## Distance to the site's neighbours, change in volume per atom and density of states near the Fermi level in point defects in crystals that contain platinum, computed values

Below are distance to the site's neighbours, change in volume per atom and density of states near the Fermi level for 11 point defects in crystals that contain platinum. All numbers come from HSE06 calculations run in the unnamed code.

| crystal | crystal structure | defect | mean distance to neighbours (Å) | change in volume (%) | DOS within 0.4 eV of the Fermi level (states/eV per atom) |
|---|---|---|---|---|---|
| Mg2Pt | I4/mcm | Al-doped, cell of 24 atoms | 2.5767 | -0.95 | 0.3 |
| Mg2TaPt3 | P4/mmm | Zn-doped, cell of 24 atoms | 2.7831 | -0.75 | 0.3 |
| MnPt3 | Cu3Au type | Al-doped, cell of 32 atoms | 2.7407 | -0.25 | 0.5 |
| CuPt7 | Fm-3m | Pd-doped, cell of 32 atoms | 2.7493 | -0.10 | 0.8 |
| AlPt2 | Pnma | 6.25% Pd | 2.7934 | -0.09 | 0.3 |
| InPt7 | Fm-3m | Cd-doped, cell of 64 atoms | 2.8087 | -0.09 | 0.9 |
| Pt5Rh | P4/mmm | Pd-doped, cell of 54 atoms | 2.7455 | -0.06 | 1.1 |
| Al6Ni3PtRu2 | P4/mmm | 4.17% Ge | 2.7358 | 0.22 | 0.2 |
| PtMo3 | Pm-3n | Au-doped, cell of 32 atoms | 2.7902 | 0.33 | 0.8 |
| TiPt8 | I4/mmm | 6.25% Au | 2.8119 | 0.90 | 0.6 |
| GaPt5P | P4/mmm | Cd-doped, cell of 28 atoms | 2.8388 | 1.03 | 0.2 |

The distance to the site's neighbours and the density of states near the Fermi level do not follow each other in any clear way here.